The Debye temperature, lattice parameter c and mean nearest-neighbour distance of crystals of space group I4mm that contain tin

We consider here 9 crystals of space group I4mm that contain tin, whose Debye temperature, lattice parameter c and mean nearest-neighbour distance were computed with PET-OMat-S in UPET 0.3.1 and are listed in the table that follows.

```
crystal,elastic Debye temperature (K),c (Å),mean nearest-neighbour distance (Å)
NiCu2AuSn2,236.98,13.5548,2.5891
Cu2AuPdSn2,196.94,13.3501,2.6941
InSnBi,91.19,13.3085,3.3481
Cu2AgAuSn2,203.50,12.9281,2.7242
Cu2Au2SnSb,191.92,12.8857,2.7204
SrPtSn3,165.74,11.1708,2.8462
BaCuSn3,173.74,11.1645,2.8739
LaRhSn3,187.46,11.0156,2.7640
Cs2SnICl5,111.19,10.6880,2.8348
```

No crystal in the table exceeds NiCu2AuSn2 in Debye temperature (236.98 K), and none falls below InSnBi (91.19 K). A higher Debye temperature tends to go with a smaller mean nearest-neighbour distance in this table. The tendency does not hold for BaCuSn3 and Cs2SnICl5. Although the Debye temperature of BaCuSn3 is higher (173.74 K as against 111.19 K), its mean nearest-neighbour distance of 2.8739 Å is larger than the 2.8348 Å of Cs2SnICl5. Those crystals that contain copper, 5 in number, average 200.62 K in Debye temperature, whereas the rest average 138.90 K.